**Calculated Poisson's ratio, lattice parameter b and minimum optical phonon frequency for a set of crystals of space group Immm**

Tabulated are calculated Poisson's ratio, lattice parameter b and minimum optical phonon frequency (MACE-MPA-0+D3(BJ), MACE) for 10 crystals of space group Immm.

| crystal | Poisson's ratio | b (Å) | min. optical phonon at Γ (cm⁻¹) |
|---|---|---|---|
| Si3SnO8 | 0.25 | 6.10 | 131.75 |
| Mg2SnTe3 | 0.26 | 6.02 | 54.18 |
| Mg2SnSe3 | 0.29 | 5.67 | 71.65 |
| Li2AgCl3 | 0.32 | 5.28 | 31.73 |
| BaSr4O5 | 0.24 | 5.24 | 68.10 |
| YSc2In2N5 | 0.23 | 4.65 | 99.05 |
| YSc2N3 | 0.18 | 4.64 | 188.92 |
| SrCa2O3 | 0.31 | 4.63 | -164.25 |
| SrCd2O3 | 0.32 | 4.56 | -119.66 |
| SrZn2O3 | 0.29 | 4.29 | 84.64 |

Crystals with a higher Poisson's ratio mostly have a lower minimum optical phonon frequency. Counter to this, the minimum optical phonon frequency of SrZn2O3 (84.64 cm⁻¹) is higher than that of BaSr4O5 (68.10 cm⁻¹), although SrZn2O3 has the higher Poisson's ratio (0.29 against 0.24). A mean minimum optical phonon frequency of -32.79 cm⁻¹ holds for the 4 crystals that contain strontium, compared with 96.21 cm⁻¹ for the others. Extremes of minimum optical phonon frequency: YSc2N3 at 188.92 cm⁻¹ and SrCa2O3 at -164.25 cm⁻¹.

Phonon frequencies listed as negative are imaginary, so the structure in this form is not dynamically stable.